Table of volumes per atom for crystals of space group P3m1

This table holds calculated values for 11 crystals of space group P3m1. It gives their volumes per atom. PBE in CP2K was used. The column for mean atomic mass follows directly from each formula.

| crystal | volume per atom (Å³) | mean atomic mass (u) |
|---|---|---|
| Ba2SbI | 53.35 | 131 |
| GeSn | 30.64 | 96 |
| GaSb2AsP2 | 30.63 | 75 |
| Sb8TeSe3 | 30.44 | 112 |
| Hf2TiSnO8 | 28.44 | 54 |
| SiGe5Sn2 | 26.58 | 79 |
| YAgTeO | 23.62 | 85 |
| Si3Ge4Sn2C | 22.56 | 62 |
| CsInWMoO8 | 21.56 | 55 |
| Ga2InBP4 | 19.97 | 49 |
| Al2Ni2Cu | 13.47 | 47 |

The volume per atom ranges from 13.47 Å³ for Al2Ni2Cu to 53.35 Å³ for Ba2SbI. Crystals with a higher mean atomic mass mostly have a larger volume per atom. One exception is YAgTeO. It has a higher mean atomic mass than GaSb2AsP2 (85 u against 75 u), but a smaller volume per atom (23.62 Å³ against 30.63 Å³). The mean volume per atom is 38.14 Å³ for the crystals that contain antimony. There are 3 of them. The mean for all other crystals is 23.36 Å³.